# Calculated band gap and maximum atomic spin moment of crystals that contain chlorine

The band gap and maximum atomic spin moment shown below were not measured but calculated, with r2SCAN+rVV10 in VASP, for 6 crystals that contain chlorine. For these calculations we started from crystal structures that had been relaxed with rVV10. The mean atomic mass is listed only for comparison, since it can be found from the formula without any calculation.

```
crystal   structure  band gap (eV)  mean atomic mass (u)  max. spin moment of an atom (μB)
NiCl2        P4/mmm          0.000                 43.20                             1.224
Au2ReCl6        R-3          0.908                 88.09                             2.419
Ag2ReCl6        R-3          1.410                 68.29                             2.473
FeBrCl         P3m1          0.000                 57.07                             3.606
FeCl2     CdI2 type          0.000                 42.25                             3.623
MnCl2        P4/mmm          0.167                 41.95                             4.500
```

As a rule of thumb for this table, a larger maximum atomic spin moment mostly comes with a lower mean atomic mass, even if not every pair of crystals follows it. Not every pair follows the trend, however. Ag2ReCl6 has a larger maximum atomic spin moment than NiCl2, with 2.473 μB compared with 1.224 μB, but its mean atomic mass of 68.29 u is higher than the 43.20 u of NiCl2.